Using GPAW with PBEsol, we obtained the gap between filled and empty levels and defect formation energy of 9 point defects in crystals that contain sulfur, listed in the table below.

```
crystal	crystal structure	defect	gap between filled and empty levels (eV)	defect formation energy (eV)
Zn2SeS	R3m	Se-on-S antisite (site 2 of 2), cell of 32 atoms	1.39	0.31
Zn4Te3S	P-43m	S interstitial, cell of 33 atoms	1.26	0.91
AlCuS2	I-42d	Cu interstitial, cell of 33 atoms	0.00	2.81
Pb2SeS	R-3m	Pb-on-Se antisite, cell of 28 atoms	0.00	2.84
FeRuS4	P2/m	Fe vacancy, +1.5% biaxial strain in the (010) plane, cell of 23 atoms	0.00	3.07
Rb4MoS4	P-43m	S vacancy, cell of 35 atoms	0.34	3.10
Zn3SeS2	I-4m2	Se vacancy, −1.5% biaxial strain in the (001) plane, cell of 29 atoms	1.86	3.18
SnS2	–	S-on-Sn antisite, sheet, cell of 36 atoms	1.44	3.37
Mo3Se2S4	–	Mo vacancy (next to 3 S and 3 Se), sheet, cell of 26 atoms	0.03	6.79
```

The defect formation energy and the gap between filled and empty levels show no clear relation in this table. The mean defect formation energy is 1.47 eV for the 3 crystals that contain zinc and 3.66 eV for the remaining ones. No crystal in the table exceeds the defect formation energy of the Mo vacancy in Mo3Se2S4, and none falls below that of the Se-on-S antisite in Zn2SeS. Energies below refer to neutral defects, with atoms added or removed by exchange with the pure elements.